# Minimum direct gap and longitudinal speed of sound for a set of crystals of space group I-4m2

The table below lists the minimum direct gap and longitudinal speed of sound of 9 crystals of space group I-4m2, as calculated with LDA in VASP.

| crystal | minimum direct gap (eV) | longitudinal speed of sound (km/s) |
|---|---|---|
| In3AsP2 | 0.2 | 4.594 |
| Mg2CdHg2Se5 | 0.4 | 3.554 |
| Cd3Te2Se | 0.4 | 3.430 |
| Ga5SbAs2P2 | 0.5 | 5.150 |
| Al5SbAs2P2 | 1.0 | 6.127 |
| Ga3AsP2 | 1.3 | 5.737 |
| Al3AsP2 | 1.7 | 7.078 |
| TaAlO4 | 2.4 | 6.698 |
| HfGeO4 | 3.6 | 6.241 |

A tendency can be seen for the longitudinal speed of sound to be higher in those crystals whose minimum direct gap is larger. An exception is HfGeO4 compared with Al3AsP2: its minimum direct gap is larger, 3.6 eV against 1.7 eV, yet its longitudinal speed of sound, 6.241 km/s, is lower than the 7.078 km/s of Al3AsP2. Of all entries, the longitudinal speed of sound is highest for Al3AsP2 and lowest for Cd3Te2Se, the values being 7.078 km/s and 3.430 km/s respectively. For the subset of 3 crystals that contain aluminium, the average longitudinal speed of sound amounts to 6.634 km/s, whereas the other crystals give an average of 4.784 km/s.